# Crystals of space group P1 compared by volume per atom, density and band gap

For 10 crystals of space group P1 we have calculated the volume per atom, density and band gap with PBE, using VASP, and the results are collected in the following table. The band gaps obtained with PBE generally fall below the measured ones. Whether all of these crystals can be made is not something calculations of this kind reveal, and some exist only on paper.

<table>
<tr><th>crystal</th><th>volume per atom (Å³)</th><th>density (g/cm³)</th><th>band gap (eV)</th></tr>
<tr><td>ZrNbSi2O8</td><td>23.222</td><td>2.195</td><td>0.000</td></tr>
<tr><td>Mg4Si3GeN8</td><td>11.127</td><td>3.415</td><td>3.592</td></tr>
<tr><td>Cs2NaLiSiO4</td><td>17.966</td><td>3.983</td><td>3.267</td></tr>
<tr><td>Mg5ZnHg2Se4S4</td><td>25.382</td><td>4.221</td><td>1.372</td></tr>
<tr><td>TeSe8</td><td>30.048</td><td>4.663</td><td>0.847</td></tr>
<tr><td>Hf2Sn2Te3Se4S</td><td>37.165</td><td>4.934</td><td>0.567</td></tr>
<tr><td>In4Sb2AsP</td><td>32.069</td><td>5.234</td><td>0.000</td></tr>
<tr><td>W2MoTeO12</td><td>13.771</td><td>5.903</td><td>0.785</td></tr>
<tr><td>Y2TaNbO8</td><td>12.194</td><td>6.578</td><td>2.862</td></tr>
<tr><td>Hf4As2BrClO4</td><td>16.482</td><td>8.758</td><td>1.147</td></tr>
</table>

In the table, Hf4As2BrClO4 has the highest density and ZrNbSi2O8 the lowest, with values of 8.758 g/cm³ and 2.195 g/cm³ respectively. The band gap does not appear to follow the density in any clear way across this table. The 3 crystals that contain silicon have a mean density of 3.198 g/cm³, while the remaining ones average 5.756 g/cm³.